Calculated mean nearest-neighbour distance, band gap, energy above the bulk and ionisation energy of sheets that contain hafnium

The table lists the calculated mean nearest-neighbour distance, band gap, energy above the bulk and ionisation energy of 8 sheets that contain hafnium, obtained with PBE+D3(BJ) in GPAW.

| crystal | form | mean nearest-neighbour distance (Å) | band gap (eV) | energy above the bulk (J/m²) | ionisation energy (eV) |
|---|---|---|---|---|---|
| Hf2TiSe6 | single layer | 2.6023 | 0.0 | 0.47 | 5.3 |
| ZrHfSnSe6 | 2 layers | 2.6601 | 0.3 | 0.40 | 5.7 |
| ZrHfSe4 | single layer | 2.6765 | 0.4 | 0.44 | 5.5 |
| Zr2HfSe6 | single layer | 2.6773 | 0.4 | 0.44 | 5.5 |
| ZrHf4Se10 | single layer | 2.6746 | 0.5 | 0.44 | 5.5 |
| Zr2HfTiS8 | single layer | 2.4256 | 0.8 | 0.37 | 6.4 |
| Zr2HfS6 | 2 layers | 2.5487 | 1.0 | 0.42 | 6.4 |
| ZrHf3S8 | 2 layers | 2.5440 | 1.1 | 0.42 | 6.3 |

As a tendency, a higher ionisation energy is found together with a larger band gap. ZrHf4Se10 runs against this tendency: its band gap is larger than that of ZrHfSnSe6 (0.5 eV vs. 0.3 eV), but its ionisation energy is lower (5.5 eV vs. 5.7 eV).